Films that contain gallium: band gap, electron affinity and ionisation energy

The table lists the band gap, electron affinity and ionisation energy of 10 films that contain gallium. All values were calculated with MS2 in GPAW 26.7.0. The structures come from an earlier relaxation with PBEsol.

| crystal | crystal structure | film | band gap (eV) | electron affinity (eV) | ionisation energy (eV) |
|---|---|---|---|---|---|
| Al4GaP5(100) | I-4 | 4.3 Å | 0.89 | 5.1 | 5.947 |
| GaN(110) | zinc blende | 11.1 Å | 1.75 | 4.1 | 5.899 |
| Al2GaP3(11-20) | P3m1 | 5.8 Å | 0.65 | 5.1 | 5.790 |
| GaP(110) | zinc blende | 9.6 Å | 1.15 | 4.4 | 5.582 |
| Ga3InP4(010) | Cm | 9.8 Å | 1.19 | 4.3 | 5.515 |
| GaIn3As2P2(010) | Cm | 4.2 Å | 1.79 | 3.6 | 5.420 |
| AlGaAsP(010) | Pmc2_1 | 6.8 Å | 1.44 | 4.0 | 5.413 |
| Ga3AsP2(100) | I-4m2 | 7.8 Å | 1.24 | 4.1 | 5.386 |
| GaAlAs2(11-20) | R3m | 12.1 Å | 1.15 | 4.2 | 5.377 |
| GaAs(110) | zinc blende | 16.0 Å | 1.02 | 4.1 | 5.100 |

Crystals with a larger electron affinity tend to have a smaller band gap. Compare Ga3InP4(010) with GaAs(110). The electron affinity of Ga3InP4(010) is larger, at 4.3 eV against 4.1 eV. But its band gap is larger, at 1.19 eV against 1.02 eV. The band gap is largest for GaIn3As2P2(010), at 1.79 eV, and smallest for Al2GaP3(11-20), at 0.65 eV.